### Table of distance to the site's neighbours and change in volume per atom for point defects in crystals that contain mercury

Entries: 10 point defects in crystals that contain mercury. For each, distance to the site's neighbours and change in volume per atom as calculated with SevenNet-l3i5+D3(BJ) (SevenNet 0.13.0).

| crystal | crystal structure | defect | mean distance to neighbours (Å) | change in volume (%) |
|---|---|---|---|---|
| Zn3Hg3Te5S | P3m1 | 16.7% Cu | 2.583 | -1.250 |
| KHgSb | P6_3/mmc | 12.5% Se | 2.918 | -0.937 |
| Cu2HgSiSe4 | I-4 | Bi-doped, cell of 32 atoms | 2.742 | 3.257 |
| MgHg3Te4 | I-42m | P-doped, cell of 32 atoms | 2.466 | -2.688 |
| Cd3Hg3Te4Se2 | P3m1 | In-doped, cell of 36 atoms | 2.738 | 0.387 |
| HgSe | P3_221 | S-doped, cell of 24 atoms | 2.450 | -0.671 |
| Zn4Hg4SeS7 | P3m1 | 14.3% Bi | 3.023 | 3.929 |
| MgCdHgTe3 | P3m1 | Li-doped, cell of 24 atoms | 2.684 | -0.857 |
| HgO | Pnma | N-doped, cell of 32 atoms | 2.073 | -1.472 |
| HgCdSe2 | P-4m2 | 6.25% Bi | 2.834 | 1.635 |

Crystals with a larger distance to the site's neighbours mostly have a larger change in volume per atom as well. KHgSb with 12.5% Se and In-doped Cd3Hg3Te4Se2 go against the trend. Distance to the site's neighbours: 2.918 Å and 2.738 Å. Change in volume per atom: -0.937 % and 0.387 %, so the change in volume per atom of KHgSb with 12.5% Se is smaller. Zn3Hg3Te5S with 16.7% Cu against S-doped HgSe is a further case. The distance to the site's neighbours of Zn3Hg3Te5S with 16.7% Cu is larger (2.583 Å against 2.450 Å), while its change in volume per atom, at -1.250 %, is smaller than the -0.671 % found for S-doped HgSe.